## Calculated density and volume per atom of crystals that contain silicon

We calculated the density and volume per atom of 7 crystals that contain silicon with PBEsol, using GPAW 26.7.0, and collect the results in the table below. Unlike the other columns, the mean atomic mass does not result from the calculations and is obtained from the formula alone.

| crystal | density (g/cm³) | mean atomic mass (u) | volume per atom (Å³) |
|---|---|---|---|
| Si2GeP4 (P2_1/m) | 2.7 | 36 | 21.91 |
| Si2Ge (Cm) | 3.4 | 43 | 20.98 |
| ScNbSi (Fmmm) | 5.3 | 55 | 17.17 |
| Zr2HfPdSi4 (Pm) | 7.2 | 72 | 16.61 |
| Zr2TiPdSi4 (Pm) | 5.8 | 56 | 16.09 |
| Zr2TiTaSi8 (P2) | 5.8 | 53 | 15.13 |
| Si4Ge2PbC3 (P3m1) | 5.6 | 50 | 14.97 |

Among the crystals considered, Si2GeP4 has the largest volume per atom (21.91 Å³), whereas Si4Ge2PbC3 has the smallest volume per atom (14.97 Å³). For the majority of entries, a crystal whose volume per atom is larger than that of another has a lower density. This trend is not without exceptions. Zr2HfPdSi4 has a larger volume per atom than Si4Ge2PbC3 (16.61 Å³ against 14.97 Å³), yet its density is higher (7.2 g/cm³ against 5.6 g/cm³). Although the atoms in Zr2HfPdSi4 occupy more room than those in Si4Ge2PbC3, the mean atomic mass of Zr2HfPdSi4 is higher, at 72 u compared with 50 u. Density being mean atomic mass over volume per atom, this heavier mass is what makes Zr2HfPdSi4 the denser crystal. The mean volume per atom is 19.29 Å³ among the 3 crystals that contain germanium and 16.25 Å³ among the remaining ones.